The table below contains 12 crystals that contain nitrogen, together with their density, maximum zone-centre phonon frequency without LO shift, minimum optical phonon frequency and formation energy as calculated in UPET with PET-MAD-S 1.6+D3(BJ).

```
crystal     structure  density (g/cm³)  max. phonon at Γ, no LO shift (cm⁻¹)  min. optical phonon at Γ (cm⁻¹)  formation energy (eV/atom)
InH4NF4        I4/mcm             3.34                               3438.32                           -448.4                       -1.67
HgH4C3NF2         P-1             4.46                               3196.22                             40.0                       -0.50
RbN3           P4/mmm             2.77                               2165.02                            109.1                       -0.26
BaSiN2            R3m             5.25                               1076.57                            118.8                       -0.46
ZnSiN2            R3m             4.89                               1024.37                            180.9                       -0.74
Zn3Si2GeN6       P31m             5.31                               1004.05                            151.2                       -0.57
B2PN           Pmc2_1             3.21                                952.28                            269.3                       -0.47
Ba2Hf2N3F3      P-4m2             7.91                                859.57                             79.5                       -2.66
ScAl2InN4        R-3m             5.62                                756.93                            127.2                       -1.26
YSc3Ga2N6        Pmm2             5.51                                700.52                           -105.5                       -1.50
YSc2GaN4          R3m             5.52                                682.44                             94.6                       -1.68
LuAgNF            R3m             9.02                                491.33                             54.8                       -1.68
```

- The highest density in the table belongs to LuAgNF, at 9.02 g/cm³, and the lowest to RbN3, at 2.77 g/cm³.
- Crystals with a higher maximum zone-centre phonon frequency without LO shift tend to have a lower density.
- The tendency does not hold for every pair. For BaSiN2, the maximum zone-centre phonon frequency without LO shift is higher than for B2PN (1076.57 cm⁻¹ and 952.28 cm⁻¹), but the density is higher (5.25 g/cm³ and 3.21 g/cm³).
- Similarly, InH4NF4 and RbN3 do not conform. The maximum zone-centre phonon frequency without LO shift of InH4NF4, 3438.32 cm⁻¹, is higher than the 2165.02 cm⁻¹ of RbN3. Even so, the density of InH4NF4 (3.34 g/cm³) is higher than that of RbN3 (2.77 g/cm³).

A remark on the table: any negative phonon frequency represents an imaginary one. The structure in question is therefore not stable as given.